# A look at band gaps in crystals that contain silicon

For 14 crystals that contain silicon, we calculated the band gaps with r2SCAN0, using VASP, and gathered the results in the table. The crystal structures were relaxed beforehand with PBEsol, a different method from the one used for these values. Mean atomic masses need no calculations of this kind, since the formula fixes them. Not all of these crystals are necessarily real. Calculations of this kind do not show which ones can be made, and a few exist only on paper.

```
crystal              mean atomic mass (u)  band gap (eV)
SiCO4 (I4_1md)                         17            8.3
Si2CO6 (C2)                            18            9.5
SiO2 (P4_2/mnm)                        20            8.9
Si3GeO8 (Immm)                         24            7.3
LaScSi2O7 (C2)                         32            7.8
Si7Ge (P-43m)                          34            1.7
Si2SnC3 (P3m1)                         35            2.4
ZrSiC2 (R3m)                           36            2.6
Si2Ge3SnN8 (Pm)                        36            4.8
BaSiO3 (P2_12_12_1)                    43            7.6
Ba4Si3GeO12 (P1)                       45            7.1
HfSiC2 (R3m)                           58            2.9
SiGe5 (Imm2)                           65            1.8
SiGe7 (P3m1)                           67            1.6
```

Here mean atomic mass and band gap pull in opposite directions. Where the mean atomic mass is higher, the band gap is usually smaller. The trend does not hold for Ba4Si3GeO12 and Si7Ge. With 45 u against 34 u, Ba4Si3GeO12 is the one whose mean atomic mass is higher, but its band gap is larger (7.1 eV against 1.7 eV).